# Data set of ionisation energy, electron affinity and band gap for films with (110) faces

For 7 films with (110) faces, the table reports the ionisation energy, electron affinity and band gap. These are calculated values: VASP was used with r2SCAN throughout. All crystal structures in this set come from an earlier relaxation with PBEsol.

| crystal | crystal structure | film | ionisation energy (eV) | electron affinity (eV) | band gap (eV) |
|---|---|---|---|---|---|
| PbS(110) | rock salt | 14.6 Å | 4.250 | 4.04 | 0.21 |
| GaP(110) | zinc blende | 5.8 Å | 5.599 | 5.02 | 0.58 |
| GeSn(110) | zinc blende | 8.6 Å, H-capped | 4.626 | 3.62 | 1.01 |
| AlP(110) | zinc blende | 13.6 Å | 6.002 | 4.64 | 1.36 |
| CaTe(110) | rock salt | 20.0 Å | 4.480 | 2.84 | 1.64 |
| ScAlN2(110) | P4/mmm | 8.6 Å | 3.733 | 1.91 | 1.82 |
| NaBr(110) | rock salt | 16.7 Å | 6.249 | 1.76 | 4.49 |

The electron affinity ranges from 1.76 eV for NaBr(110) to 5.02 eV for GaP(110). There is a tendency, with some exceptions, for the band gap to be smaller in crystals where the electron affinity is larger. Not every pair follows the trend. GaP(110), whose electron affinity is larger than that of PbS(110) (5.02 eV versus 4.04 eV), has a band gap of 0.58 eV, which is larger than the 0.21 eV found for PbS(110).